## Crystals of space group P4/mmm that contain oxygen: lattice parameter c, volume per atom, band gap and density

For 7 crystals of space group P4/mmm that contain oxygen I computed the lattice parameter c, volume per atom, band gap and density with OFR2 in VASP 6.6.1, and the results are collected in the table below.

| crystal | c (Å) | volume per atom (Å³) | band gap (eV) | density (g/cm³) |
|---|---|---|---|---|
| LaLuAl2O6 | 3.7036 | 10.2 | 3.31 | 7.52 |
| LuYAl2O6 | 3.6652 | 9.8 | 3.04 | 6.98 |
| LuAl2BiO6 | 3.6993 | 10.2 | 2.91 | 8.72 |
| KSrNb2O6 | 4.0045 | 12.8 | 0.00 | 5.28 |
| KSrTi2O6 | 3.9058 | 11.9 | 0.00 | 4.43 |
| KSrZr2O6 | 4.1472 | 14.3 | 0.00 | 4.70 |
| KSrHf2O6 | 4.1056 | 13.9 | 0.00 | 6.93 |

The volume per atom is largest for KSrZr2O6, at 14.3 Å³, and smallest for LuYAl2O6, at 9.8 Å³. On the whole, a larger volume per atom goes along with a larger lattice parameter c in this set. For KSrTi2O6 11.9 Å³, KSrZr2O6 14.3 Å³, KSrHf2O6 13.9 Å³ there is no steady trend in the volume per atom as the group is descended.